For 17 sheets that contain chlorine, we calculated the ionisation energy and band gap with HSE06@PBE, using GPAW. The results are collected in the table that follows. The crystal structures used here had been relaxed beforehand with a different method, PBEsol.

| crystal | ionisation energy (eV) | band gap (eV) |
|---|---|---|
| LuYCl6 | 9.3 | 6.827 |
| MgCl2 | 9.2 | 7.494 |
| CaCl2 | 9.2 | 7.598 |
| ZnGeCl6 | 8.7 | 4.054 |
| RbNbCl6 | 8.6 | 3.804 |
| YClO | 8.5 | 6.731 |
| LiNbCl6 | 8.4 | 3.866 |
| HgGeCl6 | 8.4 | 3.798 |
| PbCl2 | 7.9 | 3.959 |
| ZrSnN2Cl2 | 7.8 | 2.639 |
| YBiCl2O2 | 7.6 | 4.966 |
| NaAgBi2Cl8 | 7.4 | 3.122 |
| InCl | 5.7 | 3.429 |
| In4BrCl3 | 5.5 | 3.142 |
| In4Br3Cl | 5.2 | 2.776 |
| Zr3Cl2F4 | 4.3 | 1.938 |
| ZrCl2 | 4.0 | 1.543 |

Of all the crystals in the table, CaCl2 has the largest band gap, at 7.598 eV, and ZrCl2 has the smallest, at 1.543 eV. Crystals with a higher ionisation energy tend to have a larger band gap as well. The tendency does not hold everywhere. Compared with YBiCl2O2, RbNbCl6 has a higher ionisation energy (8.6 eV against 7.6 eV) but a smaller band gap (3.804 eV against 4.966 eV). Likewise, when ZrSnN2Cl2 is compared with InCl, the ionisation energy is higher for ZrSnN2Cl2 (7.8 eV, against 5.7 eV for InCl), but the band gap of ZrSnN2Cl2 is smaller than that of InCl, with 2.639 eV against 3.429 eV. Of the crystals in the table, 3 contain zirconium. Their mean band gap is 2.040 eV, against 4.683 eV for the others.